**Computed minimum direct gaps, crystals that contain germanium**

Calculated minimum direct gaps for 10 crystals that contain germanium are tabulated here. Method: TASK, program: GPAW. Before these runs, all structures were relaxed using HSE06. Mean atomic mass comes from the formula alone, not from the calculations.

| crystal | minimum direct gap (eV) | mean atomic mass (u) |
|---|---|---|
| Mg2GeO4 (I-42d) | 5.7 | 26 |
| Si3Ge3N8 (R3) | 4.6 | 30 |
| ZnGeO3 (R-3) | 4.3 | 37 |
| Mg2GeSnO6 (C2/m) | 4.3 | 34 |
| GeS2 (I-42d) | 3.7 | 46 |
| GeSe2 (I-42d) | 2.9 | 77 |
| SiGe (zinc blende) | 2.8 | 50 |
| SiGe (P-3m1) | 1.4 | 50 |
| ZnCu2GeSe2S2 (C2) | 0.9 | 61 |
| Ge2Bi2Te5 (Cm) | 0.6 | 133 |

Mg2GeO4 has the largest minimum direct gap (5.7 eV), Ge2Bi2Te5 the smallest (0.6 eV). Where the minimum direct gap is larger, the mean atomic mass is lower in most cases. The comparison between GeSe2 and SiGe (P-3m1) breaks the pattern. The minimum direct gap is 2.9 eV for GeSe2 and 1.4 eV for SiGe (P-3m1), but the mean atomic mass of GeSe2, 77 u, is higher than the 50 u found for SiGe (P-3m1).